Surface energy relative to the bulk and H2 and band gap across films that contain carbon

This screening covered 6 films that contain carbon. Their surface energy relative to the bulk and H2 and band gap were computed with PBEsol in GPAW and are collected in the table.

<table>
<tr><th>crystal</th><th>crystal structure</th><th>film</th><th>surface energy against bulk and H2 (J/m²)</th><th>band gap (eV)</th></tr>
<tr><td>SiC(110)</td><td>zinc blende</td><td>15.4 Å, H-capped</td><td>-0.03</td><td>1.556</td></tr>
<tr><td>Si3Ge2C(100)</td><td>I-4m2</td><td>3.7 Å, H-capped</td><td>-0.09</td><td>0.962</td></tr>
<tr><td>Si5C(100)</td><td>I-4m2</td><td>3.6 Å, H-capped</td><td>-0.14</td><td>0.825</td></tr>
<tr><td>SnC(10-10)</td><td>P6_3mc</td><td>9.2 Å, H-capped</td><td>-0.17</td><td>1.742</td></tr>
<tr><td>GeSiC2(100)</td><td>P-4m2</td><td>4.7 Å, H-capped</td><td>-0.20</td><td>2.599</td></tr>
<tr><td>Ge2SnC3(010)</td><td>Imm2</td><td>10.0 Å, H-capped</td><td>-0.25</td><td>1.831</td></tr>
</table>

Sorting the table by surface energy relative to the bulk and H2 shows the band gap mostly decreasing as the surface energy relative to the bulk and H2 increases. The trend has exceptions. SiC(110) has a higher surface energy relative to the bulk and H2 than Si5C(100) (-0.03 J/m² against -0.14 J/m²), yet its band gap, 1.556 eV, is larger than that of Si5C(100), 0.825 eV.